# Crystals that contain carbon: Young's modulus, elastic constant C12 and longitudinal speed of sound

Below are Young's modulus, elastic constant C12 and longitudinal speed of sound for 15 crystals that contain carbon. All values come from PBEsol calculations run in VASP.

| crystal | Young's modulus (GPa) | C12 (GPa) | longitudinal speed of sound (km/s) |
|---|---|---|---|
| K2SrC2O6 (R-3m) | 52.84 | 36.1 | 5.03 |
| HfMoC2 (P4/mmm) | 486.62 | 246.5 | 7.11 |
| In4CN3 (Pm-3m) | 236.02 | 113.2 | 5.92 |
| Ti3CdC (Pm-3m) | 265.07 | 68.3 | 7.08 |
| Hf2CN (P4/mmm) | 499.66 | 174.2 | 6.40 |
| HfTiCO (P4/mmm) | 394.56 | 235.2 | 6.90 |
| CdSiCS (P3m1) | 160.49 | 63.8 | 6.42 |
| ZrV3C4 (Pm-3m) | 475.30 | 128.6 | 9.38 |
| Hf2NbC3 (I4/mmm) | 503.75 | 173.8 | 6.99 |
| HfWC2 (P4/mmm) | 522.95 | 265.7 | 6.46 |
| Lu3TlC (Pm-3m) | 184.48 | 34.2 | 4.11 |
| TiVC2 (P-4m2) | 167.53 | 142.4 | 8.09 |
| GeC (wurtzite) | 362.05 | 92.0 | 8.13 |
| HfTaCN (P4/mmm) | 498.40 | 257.5 | 6.38 |
| NaC (I4_1/acd) | 40.27 | 26.9 | 5.61 |

For most crystals, the higher the Young's modulus, the higher the elastic constant C12. Compare Ti3CdC and TiVC2. With 265.07 GPa, the Young's modulus of Ti3CdC is higher than the 167.53 GPa of TiVC2, yet its elastic constant C12, 68.3 GPa, is lower than 142.4 GPa. Crystals that contain hafnium, 6 in number, average 484.32 GPa in Young's modulus, compared with 216.01 GPa for the rest.